Below are 7 crystals of two elements. We calculated their density and mean nearest-neighbour distance with PET-OMat-S, using UPET 0.3.1. The mean atomic mass is not a calculated result. It follows from the formula.

| crystal | structure | density (g/cm³) | mean atomic mass (u) | mean nearest-neighbour distance (Å) |
|---|---|---|---|---|
| KCl | rock salt | 1.902 | 37.27 | 3.193 |
| TiAl | C2/m | 3.815 | 37.42 | 2.738 |
| Sr4As3 | I-43d | 4.431 | 82.18 | 3.146 |
| ZrSe2 | Pca2_1 | 5.846 | 83.06 | 2.668 |
| CeGa2 | P6/mmm | 6.929 | 93.19 | 2.729 |
| MgPt | R-3m | 11.011 | 109.69 | 2.733 |
| Ti3W5 | R32 | 13.479 | 132.85 | 2.611 |

KCl has the largest mean nearest-neighbour distance in the table, with 3.193 Å. Ti3W5 has the smallest mean nearest-neighbour distance, with 2.611 Å. Compare the mean atomic mass and mean nearest-neighbour distance columns. Mostly, where the mean atomic mass is higher, the mean nearest-neighbour distance is smaller. The trend is not strict. For MgPt the mean atomic mass is 109.69 u, for ZrSe2 it is 83.06 u. So MgPt has the higher mean atomic mass. But the mean nearest-neighbour distance of MgPt (2.733 Å) is larger than that of ZrSe2 (2.668 Å).